Summary of distance to the site's neighbours and substitution energy for point defects in crystals that contain gallium

The table below lists the distance to the site's neighbours and substitution energy of 7 point defects in crystals that contain gallium, as calculated with r2SCAN+D3(BJ) in VASP.

```
crystal	crystal structure	defect	mean distance to neighbours (Å)	substitution energy (eV)
GaBP2	R3m	Cd-doped, cell of 28 atoms	2.3996	2.006
GaInSe2	P3m1	Br-doped, cell of 32 atoms	2.8290	0.656
GaInSeS	R3m	I-doped, cell of 32 atoms	2.9697	1.577
GaIn3Te2Se2	P3m1	Sb-doped, cell of 32 atoms	2.8122	1.478
GaSe	P-6m2	Fe-doped, cell of 32 atoms	2.4250	1.686
Ga3Se2S	P3m1	As-doped, cell of 36 atoms	2.3780	1.747
GaS	P6_3/mmc	P-doped, cell of 32 atoms	2.2858	2.069
```

The data indicate that substitution energy and distance to the site's neighbours tend to move in opposite directions. A higher substitution energy is mostly accompanied by a smaller distance to the site's neighbours. One exception is Cd-doped GaBP2, compared with As-doped Ga3Se2S. Although the substitution energy of Cd-doped GaBP2 is higher (2.006 eV against 1.747 eV), its distance to the site's neighbours (2.3996 Å) is larger than that of As-doped Ga3Se2S (2.3780 Å). The distance to the site's neighbours ranges from 2.2858 Å for P-doped GaS to 2.9697 Å for I-doped GaInSeS.

Only neutral defects are considered here. Atoms added or removed are exchanged with the pure elements.